Shear modulus, elastic constant C44 and mean nearest-neighbour distance of crystals of space group P-6m2

For 15 crystals of space group P-6m2, the shear modulus, elastic constant C44 and mean nearest-neighbour distance were calculated with PET-OMat-S, using UPET 0.3.1. The results are given in the following table.

| crystal | shear modulus (GPa) | C44 (GPa) | mean nearest-neighbour distance (Å) |
|---|---|---|---|
| CaYbMg4 | 20 | 18.05 | 3.177 |
| Co3Ni2Cu3 | 44 | 27.14 | 2.315 |
| CaMg4Sc | 18 | 15.26 | 3.117 |
| VIr6Re | 196 | 170.49 | 2.701 |
| In2Ni3Pd | 44 | 33.10 | 2.572 |
| InPd4 | 30 | 38.76 | 2.772 |
| KHfAsCl2 | 8 | 14.38 | 2.680 |
| V3Pt2Re3 | 56 | 48.66 | 2.667 |
| Co2GeP | 62 | 119.68 | 2.325 |
| Li2TiZnO4 | 41 | 66.20 | 1.935 |
| MgTiHg6 | 14 | 13.28 | 3.021 |
| Mn6AlSn | 56 | 51.84 | 2.548 |
| Al2Ni7Sn2 | 41 | 21.16 | 2.421 |
| MgCd3 | 7 | 7.78 | 3.083 |
| TaNi6Si4 | 74 | 97.51 | 2.304 |

The shear modulus ranged from 7 GPa for MgCd3 to 196 GPa for VIr6Re. In most cases, a higher shear modulus was accompanied by a higher elastic constant C44. A comparison of Co3Ni2Cu3 and InPd4 gave a contrary result: Co3Ni2Cu3 had a higher shear modulus (44 GPa, against 30 GPa for InPd4), but its elastic constant C44 was lower (27.14 GPa, against 38.76 GPa). The 4 crystals that contain magnesium had a mean shear modulus of 15 GPa, against 59 GPa for the others.